Longitudinal speed of sound, mean nearest-neighbour distance and Young's modulus of crystals that contain strontium

For 13 crystals that contain strontium, longitudinal speed of sound, mean nearest-neighbour distance and Young's modulus were calculated with SevenNet-l3i5+D3(BJ) in SevenNet and are tabulated below. The mean atomic mass is not a calculated result but follows from the formula.

| crystal | structure | mean atomic mass (u) | longitudinal speed of sound (km/s) | mean nearest-neighbour distance (Å) | Young's modulus (GPa) |
|---|---|---|---|---|---|
| SrTe | rock salt | 108 | 3.47 | 3.3098 | 43.0 |
| Sr4Sb2O | I4/mmm | 87 | 3.79 | 2.8187 | 51.9 |
| SrHf2PbO6 | Pmm2 | 75 | 5.34 | 2.1625 | 189.4 |
| Ba3SrSn4O8 | P1 | 69 | 3.58 | 2.2323 | 58.4 |
| BaSrSO | R3m | 68 | 4.55 | 2.7959 | 78.3 |
| Sr4SeS3 | Pm-3m | 66 | 4.68 | 3.0255 | 68.4 |
| SrSnO2 | P2_1/c | 60 | 3.88 | 2.2203 | 69.2 |
| SrCaHf2O6 | Imm2 | 58 | 6.17 | 2.1400 | 216.8 |
| Ba2SrZr3O9 | P4/mmm | 52 | 6.88 | 2.2725 | 224.3 |
| BaSr3Cl4F4 | I4mm | 51 | 4.39 | 2.7124 | 57.9 |
| Sr3MgO4 | Pm-3m | 44 | 6.12 | 2.4995 | 150.2 |
| Sr2NbAlO6 | P4/mmm | 39 | 7.54 | 2.0889 | 250.1 |
| SrMgO2 | P4/mmm | 36 | 6.81 | 2.3922 | 167.3 |

The Young's modulus ranges from 43.0 GPa for SrTe to 250.1 GPa for Sr2NbAlO6. Crystals with a higher Young's modulus mostly have a higher longitudinal speed of sound as well. SrHf2PbO6 and Sr3MgO4 run against this trend. The Young's modulus of SrHf2PbO6 is higher (189.4 GPa against 150.2 GPa), but its longitudinal speed of sound is lower (5.34 km/s against 6.12 km/s). The mean Young's modulus is 145.6 GPa for the 10 crystals that contain oxygen and 56.4 GPa for all others.